## Crystals that contain cadmium: volume per atom, density and minimum direct gap

The following table contains calculated values of volume per atom, density and minimum direct gap for 11 crystals that contain cadmium. The calculations were carried out in ABINIT 10.8.3 with PBE. The mean atomic mass in the table is not a result of the calculations. It follows directly from the formula.

\begin{tabular}{lrrrr}
\hline
crystal & volume per atom (Å³) & mean atomic mass (u) & density (g/cm³) & minimum direct gap (eV) \\
\hline
ZnCdTe2 (P-4m2) & 32.8 & 108 & 5.5 & 0.7 \\
MgCd2Te3 (P6\_3mc) & 35.7 & 105 & 4.9 & 1.0 \\
MgCdTe2 (P3m1) & 35.4 & 98 & 4.6 & 1.2 \\
BaCd2P2 (P-3m1) & 26.2 & 85 & 5.4 & 0.7 \\
ZnCdSe2 (P3m1) & 26.6 & 84 & 5.2 & 0.6 \\
MgCdPb2O4 (Pm) & 19.7 & 77 & 6.5 & 2.1 \\
MgCd3S4 (Amm2) & 25.3 & 61 & 4.0 & 1.5 \\
CdZnS2 (P3m1) & 23.0 & 60 & 4.4 & 1.3 \\
ZnCdSn2O6 (R3) & 12.7 & 51 & 6.7 & 1.2 \\
MgCdS2 (P3m1) & 24.6 & 50 & 3.4 & 1.9 \\
CdMoSiO6 (P312) & 11.6 & 37 & 5.3 & 2.1 \\
\hline
\end{tabular}

The mean atomic mass of ZnCdSn2O6 (51 u) is close to that of MgCdS2 (50 u). Their minimum direct gap, however, differs clearly, with 1.2 eV for ZnCdSn2O6 against 1.9 eV for MgCdS2. A higher mean atomic mass mostly goes with a smaller minimum direct gap in this table, but not in every case.

An exception to this tendency is formed by MgCd2Te3 and ZnCdSe2. The mean atomic mass of MgCd2Te3 is higher (105 u against 84 u), yet its minimum direct gap (1.0 eV) is larger than that of ZnCdSe2 (0.6 eV). Another exception is seen when MgCdPb2O4 is compared with ZnCdSn2O6. Although the mean atomic mass of MgCdPb2O4 is higher (77 u versus 51 u), the minimum direct gap of MgCdPb2O4 is larger, with 2.1 eV against 1.2 eV. When the mean minimum direct gap is taken separately, 1.8 eV is obtained for the 3 crystals that contain oxygen and 1.1 eV for the others.